## Net spin moment per atom and density of states near the Fermi level of films that contain cobalt

Calculations with LDA, carried out in SIESTA 5.4.2, yielded the net spin moment per atom and density of states near the Fermi level of the 12 films that contain cobalt shown in the table. Relaxation of the crystal structures had been carried out with PBE before these calculations.

| crystal | crystal structure | film | net moment per atom (μB) | DOS within 0.2 eV of the Fermi level (states/eV per atom) |
|---|---|---|---|---|
| VCoCu(100) | I4mm | 7.5 Å | 0.205 | 1.280 |
| Al6CoIr5(010) | Cmmm | 19.1 Å | 0.000 | 0.297 |
| Fe2Co5(100) | C2/m | 7.9 Å | 1.981 | 1.325 |
| CoRuSi2(100) | P2_1 | 9.2 Å | 0.000 | 0.510 |
| Fe2CoNi(100) | Imm2 | 6.2 Å | 1.978 | 1.030 |
| CoPtSi2(010) | – | 7 Å, Co at the surface | 0.001 | 0.633 |
| Al2CoNi(110) | P4/mmm | 8.2 Å | 0.002 | 0.599 |
| BaCo2As2(101) | I4/mmm | 11.4 Å | 0.001 | 0.849 |
| Al2CoCu(110) | P4/mmm | 8.2 Å | 0.001 | 0.584 |
| MnFe6Co(010) | – | 8 Å, Mn at the surface | 2.472 | 1.120 |
| CoAs(001) | Pnma | 8.8 Å | 0.000 | 0.570 |
| CoAg(10-10) | R-3m | 5.5 Å | 0.880 | 1.338 |

Among the crystals listed, CoAg(10-10) has the highest density of states near the Fermi level, at 1.338 states/eV per atom, and Al6CoIr5(010) the lowest, at 0.297 states/eV per atom. A higher density of states near the Fermi level is in general accompanied by a larger net spin moment per atom. The tendency is not followed by CoAg(10-10) and MnFe6Co(010). Although the density of states near the Fermi level of CoAg(10-10) is higher (1.338 states/eV per atom against 1.120 states/eV per atom), its net spin moment per atom is smaller than that of MnFe6Co(010) (0.880 μB against 2.472 μB). A further exception is formed by VCoCu(100) and Fe2CoNi(100): VCoCu(100) has the higher density of states near the Fermi level of the two (1.280 states/eV per atom against 1.030 states/eV per atom), yet its net spin moment per atom is smaller than that of Fe2CoNi(100) (0.205 μB against 1.978 μB). Although the density of states near the Fermi level is almost equal for Fe2Co5(100) (1.325 states/eV per atom) and CoAg(10-10) (1.338 states/eV per atom), the net spin moment per atom differs markedly, being 1.981 μB and 0.880 μB respectively.